For 16 crystals that contain tantalum, we calculated the mean nearest-neighbour distance and maximum zone-centre phonon frequency without LO shift with revPBE in SIESTA, and the results are collected below.

| crystal | structure | mean nearest-neighbour distance (Å) | max. phonon at Γ, no LO shift (cm⁻¹) |
|---|---|---|---|
| Ta2Nb | CdI2 type | 2.9871 | 193.74 |
| HfTa2 | cubic Laves | 2.9487 | 221.99 |
| TaNb | CsCl type | 2.8842 | 187.73 |
| TaNbSb2 | Imm2 | 2.8277 | 222.07 |
| TiTaRu2 | Heusler | 2.7246 | 213.88 |
| TaZn2 | cubic Laves | 2.6735 | 350.22 |
| TaGe | zinc blende | 2.5476 | 240.60 |
| TaNbP2 | Imm2 | 2.5452 | 392.38 |
| Ta2NbP3 | P-6 | 2.4476 | 408.06 |
| Ta3AlC | Pm-3m | 2.3292 | 690.73 |
| TaNb2C3 | R32 | 2.2772 | 506.88 |
| TaNbN2 | Imm2 | 2.2326 | 575.24 |
| Ta2NbC3 | P-6 | 2.1729 | 772.44 |
| KLiTa2O6 | R3 | 2.0285 | 909.84 |
| TaIrO4 | Cmmm | 2.0202 | 711.24 |
| TaWO4 | Cmmm | 2.0157 | 668.56 |

In this set, TaNb has the lowest maximum zone-centre phonon frequency without LO shift, at 187.73 cm⁻¹, and KLiTa2O6 the highest maximum zone-centre phonon frequency without LO shift, at 909.84 cm⁻¹. On the whole, crystals with a higher maximum zone-centre phonon frequency without LO shift have a smaller mean nearest-neighbour distance, though the trend is not strict. This does not hold for Ta2NbC3 and TaWO4. The maximum zone-centre phonon frequency without LO shift of Ta2NbC3 is higher (772.44 cm⁻¹ against 668.56 cm⁻¹), but its mean nearest-neighbour distance of 2.1729 Å is larger than the 2.0157 Å of TaWO4. The 3 crystals that contain oxygen have a mean maximum zone-centre phonon frequency without LO shift of 763.21 cm⁻¹, compared with 382.77 cm⁻¹ for the rest.